This table collects the density of states near the Fermi level and work function of 13 films with (110) faces. Each value was calculated in SIESTA with BLYP. The structures were taken from an earlier relaxation with PBEsol.

| crystal | crystal structure | film | DOS within 0.2 eV of the Fermi level (states/eV per atom) | work function (eV) |
|---|---|---|---|---|
| ZrTiN2(110) | P4/mmm | 8.8 Å | 0.460 | 1.836 |
| HfN(110) | rock salt | 12.7 Å | 0.437 | 2.835 |
| TaVWSi6(110) | I4mm | 9.0 Å | 0.717 | 3.621 |
| Al5Cu3Ru2(110) | C2/m | 11.9 Å | 0.384 | 3.930 |
| V2MnFe(110) | P4/mmm | 8.0 Å | 0.879 | 3.932 |
| AlFe2Co(110) | P4/mmm | 3.9 Å | 0.924 | 3.950 |
| FeCo2NiB2(110) | Fmm2 | 3.6 Å | 0.957 | 3.991 |
| FePd(110) | P4/mmm | 3.8 Å | 0.983 | 4.110 |
| Fe3Si(110) | Fm-3m | 7.8 Å | 0.879 | 4.191 |
| MnCoNiPd(110) | Pmm2 | 4.2 Å | 1.074 | 4.245 |
| FeCoPt2(110) | Pmmm | 4.3 Å | 1.060 | 4.657 |
| FeNi2Pt(110) | Imma | 6.3 Å | 0.934 | 4.720 |
| CoNiPt2(110) | Pmmm | 6.4 Å | 1.315 | 4.736 |

The density of states near the Fermi level and the work function tend to rise together: where the density of states near the Fermi level is higher, the work function is mostly larger too. The trend does not hold for ZrTiN2(110) and Al5Cu3Ru2(110). Although the density of states near the Fermi level of ZrTiN2(110) is higher, at 0.460 states/eV per atom compared with 0.384 states/eV per atom, its work function is smaller: 1.836 eV against 3.930 eV. A further exception is FeCo2NiB2(110) against Fe3Si(110): its density of states near the Fermi level is higher (0.957 states/eV per atom against 0.879 states/eV per atom), yet its work function is smaller (3.991 eV against 4.191 eV). The highest density of states near the Fermi level in the table belongs to CoNiPt2(110) (1.315 states/eV per atom), the lowest to Al5Cu3Ru2(110) (0.384 states/eV per atom). Splitting the table by whether the crystals contain cobalt gives a mean density of states near the Fermi level of 1.066 states/eV per atom for those 5 and 0.709 states/eV per atom for the rest.